The table below lists the change in volume per atom and distance to the site's neighbours of 17 point defects in crystals that contain selenium, all calculated with PBEsol in VASP 6.6.1.

```
crystal     crystal structure                      defect  change in volume (%)  mean distance to neighbours (Å)
Sn4PbSe5               I4/mmm                      20% Cl                  1.35                           3.0585
CdPbSe2                  R-3m  Ag-doped, cell of 28 atoms                 -2.87                           2.8866
MgCdSe2                 I-42d  Bi-doped, cell of 32 atoms                  1.80                           2.8269
TeSe                       C2                    8.33% Bi                  0.04                           2.8087
Cd3Hg3SeS5               P3m1                    6.67% Bi                  2.26                           2.7965
Cd3Hg3Se5S               P3m1  Te-doped, cell of 36 atoms                  1.07                           2.7812
ZnHgSe2                  P3m1  Bi-doped, cell of 32 atoms                  1.04                           2.7378
Cd2SeS                    R3m                      25% Sb                  2.23                           2.7113
PdTeSe                   P3m1                     16.7% I                  1.17                           2.7079
Zn2HgTe2Se               P3m1  Ga-doped, cell of 24 atoms                  1.50                           2.6810
GaCuSe2                 I-42d                      25% Mg                  5.79                           2.5675
AlCdAsSe                  R3m  Ga-doped, cell of 28 atoms                  0.04                           2.4747
TiSn3Se4S4                 Cm                       25% P                  9.53                           2.3228
Zn2Cd2SeS3                 Cm  Al-doped, cell of 32 atoms                 -0.43                           2.3043
BaCu2Se2               I4/mmm   P-doped, cell of 25 atoms                 -0.57                           2.2976
Na3AsSe3                  R3c  Si-doped, cell of 28 atoms                  0.58                           2.2928
ZnSe                 wurtzite   N-doped, cell of 36 atoms                 -3.67                           1.9540
```

No clear link between change in volume per atom and distance to the site's neighbours emerges from these rows.